w2dynamics calculations with PBEsol+DMFT give the quasiparticle mass enhancement, maximum lasting d-shell moment and maximum instantaneous d-shell moment listed here for 14 crystals that contain germanium. The crystal structures were relaxed beforehand with r2SCAN. The calculations assume a paramagnet at 600 K.

```
crystal      structure  mass enhancement  max. lasting moment of a d shell (μB)  max. instantaneous moment of a d shell (μB)
V3GeS8            Immm              2.02                                   1.09                                        1.987
Co2Si3Ge         Pn-3m              1.11                                   0.01                                        1.276
WMoSiGe3          Amm2              1.04                                   0.04                                        1.695
NiSiGe          P4/nmm              1.08                                   0.03                                        0.979
Co2SiGe3         Pn-3m              1.15                                   0.05                                        1.308
NiGe            P6/mmm              1.18                                   0.06                                        0.983
Ni5GeAs         P4/mmm              1.37                                   0.06                                        0.996
TiTaGe           P-62m              1.11                                   0.16                                        1.617
TiCoGe           P-62m              1.42                                   0.29                                        1.614
Ru4SiGe         P4/mmm              1.31                                   0.23                                        1.533
HfNiGe          P6_3mc              1.12                                   0.01                                        1.012
CaNiGe          P4/nmm              1.20                                   0.09                                        0.975
Sc2Ga4FeGe2     I4/mmm              1.15                                   0.24                                        1.680
SrNiGe3           I4mm              1.08                                   0.03                                        0.973
```

The maximum lasting d-shell moment and the quasiparticle mass enhancement tend to rise together: a larger maximum lasting d-shell moment mostly comes with a larger quasiparticle mass enhancement. Compare Sc2Ga4FeGe2 and Ni5GeAs: the maximum lasting d-shell moment is larger for Sc2Ga4FeGe2 (0.24 μB, against 0.06 μB), but the quasiparticle mass enhancement is smaller (1.15, against 1.37).